Crystals of space group Fm-3m that contain chlorine and their band gap and lattice parameter a

For this table we took 12 crystals of space group Fm-3m that contain chlorine and ran PBEsol calculations in GPAW to get their band gap and lattice parameter a.

\begin{tabular}{lrr}
\hline
crystal & band gap (eV) & a (Å) \\
\hline
Cs3GaCl6 & 3.68 & 11.069 \\
CsK2GaCl6 & 3.70 & 10.976 \\
Rb2YAgCl6 & 3.52 & 10.498 \\
Cs2InAgCl6 & 0.77 & 10.374 \\
Rb2InAgCl6 & 0.76 & 10.297 \\
K2InAgCl6 & 0.75 & 10.254 \\
Cs2GaAuCl6 & 0.00 & 10.152 \\
Cs2SiCl6 & 3.25 & 10.143 \\
HfNbCl6 & 0.00 & 9.719 \\
ZrVCl6 & 0.40 & 9.711 \\
Li2SnCl6 & 2.16 & 9.649 \\
K2WCl6 & 0.00 & 9.641 \\
\hline
\end{tabular}

Cs3GaCl6 stood out with the largest lattice parameter a of the set, 11.069 Å, and K2WCl6 with the smallest lattice parameter a, 9.641 Å. Crystals whose lattice parameter a was larger usually had a band gap that was larger as well, with some exceptions.

An exception we marked was Cs2GaAuCl6. Its lattice parameter a of 10.152 Å was larger than the 9.649 Å of Li2SnCl6, but its band gap of 0.00 eV came out smaller than the 2.16 eV of Li2SnCl6. Likewise, when we put Rb2InAgCl6 next to Cs2SiCl6, Rb2InAgCl6 had the larger lattice parameter a at 10.297 Å compared with 10.143 Å, but for band gap it was the other way round from what the trend suggested, with 0.76 eV for Rb2InAgCl6 being smaller than 3.25 eV for Cs2SiCl6. Swapping one element for the next one down its group, as in K2InAgCl6 10.254 Å, Rb2InAgCl6 10.297 Å, Cs2InAgCl6 10.374 Å, raised the lattice parameter a at each step. We grouped together the 3 crystals that contain gallium. Their lattice parameter a averaged 10.732 Å, while the other crystals averaged 10.032 Å. Li2SnCl6 had a lattice parameter a of 9.649 Å and K2WCl6 one of 9.641 Å, nearly equal, yet the band gap of Li2SnCl6 was 2.16 eV and that of K2WCl6 was 0.00 eV.